Using the unnamed code with r2SCAN, I calculated the formation energy, basal-plane Drude plasma energy, basal-plane phonon-limited resistivity at 300 K and c-axis product of resistivity and mean free path of 7 crystals that contain iridium, and these are the values.

```json
[
  {"crystal": "Al3NiIrRu (P3m1)", "formation energy (eV/atom)": -0.8451, "basal-plane Drude plasma energy (eV)": 4.540, "basal-plane phonon-limited resistivity at 300 K (μΩ cm)": 8.85, "c-axis product of resistivity and mean free path (×10⁻¹⁶ Ω m²)": 15.12},
  {"crystal": "ScIrSi3 (I4mm)", "formation energy (eV/atom)": -0.6616, "basal-plane Drude plasma energy (eV)": 4.166, "basal-plane phonon-limited resistivity at 300 K (μΩ cm)": 35.91, "c-axis product of resistivity and mean free path (×10⁻¹⁶ Ω m²)": 18.56},
  {"crystal": "IrRu (R-3m)", "formation energy (eV/atom)": -0.0093, "basal-plane Drude plasma energy (eV)": 10.212, "basal-plane phonon-limited resistivity at 300 K (μΩ cm)": 6.53, "c-axis product of resistivity and mean free path (×10⁻¹⁶ Ω m²)": 4.29},
  {"crystal": "TaCuIr2 (P4/mmm)", "formation energy (eV/atom)": -0.4554, "basal-plane Drude plasma energy (eV)": 3.719, "basal-plane phonon-limited resistivity at 300 K (μΩ cm)": 10.33, "c-axis product of resistivity and mean free path (×10⁻¹⁶ Ω m²)": 29.05},
  {"crystal": "AlCuIr (P3m1)", "formation energy (eV/atom)": -0.2418, "basal-plane Drude plasma energy (eV)": 5.991, "basal-plane phonon-limited resistivity at 300 K (μΩ cm)": 16.45, "c-axis product of resistivity and mean free path (×10⁻¹⁶ Ω m²)": 12.98},
  {"crystal": "TiIr3 (I4/mmm)", "formation energy (eV/atom)": -0.6445, "basal-plane Drude plasma energy (eV)": 5.018, "basal-plane phonon-limited resistivity at 300 K (μΩ cm)": 23.25, "c-axis product of resistivity and mean free path (×10⁻¹⁶ Ω m²)": 8.76},
  {"crystal": "NiIr (R-3m)", "formation energy (eV/atom)": 0.0382, "basal-plane Drude plasma energy (eV)": 7.846, "basal-plane phonon-limited resistivity at 300 K (μΩ cm)": 10.23, "c-axis product of resistivity and mean free path (×10⁻¹⁶ Ω m²)": 3.92}
]
```

The formation energy and the basal-plane Drude plasma energy tend to go together: a higher formation energy mostly comes with a higher basal-plane Drude plasma energy. One exception is TaCuIr2: its formation energy is higher than that of Al3NiIrRu (-0.4554 eV/atom against -0.8451 eV/atom), yet its basal-plane Drude plasma energy is lower (3.719 eV against 4.540 eV). At the top of the range in formation energy is NiIr with 0.0382 eV/atom, at the bottom Al3NiIrRu with -0.8451 eV/atom.